Crystals of three elements: Fermi velocity and density of states near the Fermi level

This table gives calculated values of the Fermi velocity and density of states near the Fermi level for 10 crystals of three elements. All calculations were carried out with MS2 in VASP 6.6.1. Before these calculations, all structures were relaxed using r2SCAN.

| crystal | structure | mean Fermi velocity (×10⁵ m/s) | DOS within 0.2 eV of the Fermi level (states/eV per atom) |
|---|---|---|---|
| Ni2AuBi | F-43m | 3.67 | 0.87 |
| RuMoN2 | R-3m | 4.13 | 0.78 |
| TaNbW2 | P2/m | 5.63 | 0.71 |
| WMoN2 | R-3m | 5.08 | 0.70 |
| InNi2Au | F-43m | 5.25 | 0.66 |
| ZrMoC2 | P4/mmm | 6.37 | 0.42 |
| HfTi2N | Cmmm | 3.73 | 0.41 |
| CuSbTe2 | R-3m | 8.53 | 0.33 |
| CuBiTe2 | R-3m | 6.67 | 0.32 |
| TiNbC2 | R-3m | 6.44 | 0.31 |

- The highest density of states near the Fermi level here is that of Ni2AuBi, 0.87 states/eV per atom, and the lowest is found for TiNbC2, 0.31 states/eV per atom.
- Crystals with a higher density of states near the Fermi level tend to have a lower Fermi velocity, although the trend is not perfect.
- Compare TaNbW2 with HfTi2N: TaNbW2 has the higher density of states near the Fermi level (0.71 states/eV per atom against 0.41 states/eV per atom) but the higher Fermi velocity (5.63 ×10⁵ m/s against 3.73 ×10⁵ m/s).